### Table of band gap and surface energy for a set of films that contain calcium

The table below lists the band gap and surface energy of 14 films that contain calcium, as calculated with PBEsol in Quantum ESPRESSO.

| crystal | crystal structure | film | band gap (eV) | surface energy (J/m²) |
|---|---|---|---|---|
| CaF2(001) | Pnma | 3.5 Å | 7.494 | 0.301 |
| CaSO4(100) | Cmcm | 10.5 Å | 5.687 | 0.275 |
| BaCaF4(11-20) | R-3m | 10.3 Å | 5.497 | 0.374 |
| CaCl2(111) | fluorite | 11.5 Å | 5.018 | 0.194 |
| CaLi2GeO4(100) | I-42m | 7.7 Å | 3.450 | 1.060 |
| CaZn2Sb2(11-20) | P-3m1 | 8.8 Å | 0.716 | 0.541 |
| CaCO(100) | I4mm | 3.6 Å | 0.000 | 0.550 |
| CaPd2P2(100) | I4/mmm | 4.1 Å | 0.000 | 1.064 |
| CaLi2(100) | I4/mmm | 5.7 Å | 0.000 | 0.552 |
| Rb2CaHfSe4(010) | C2/m | 6.1 Å | 0.000 | 0.549 |
| CaGaN(100) | P4/nmm | 5.3 Å | 0.000 | 1.300 |
| CaZrCo4Si4(010) | C2/m | 5.7 Å | 0.000 | 2.388 |
| BaCaSi4(110) | C222_1 | 6.5 Å | 0.000 | 0.766 |
| CaSi2(10-11) | R-3m | 9.7 Å | 0.000 | 1.037 |

In general, the higher the surface energy, the smaller the band gap, with some exceptions. The comparison of CaLi2GeO4(100) with Rb2CaHfSe4(010) runs against this tendency. Although the surface energy of CaLi2GeO4(100) is higher, at 1.060 J/m² compared with 0.549 J/m², its band gap of 3.450 eV is larger than the 0.000 eV of Rb2CaHfSe4(010).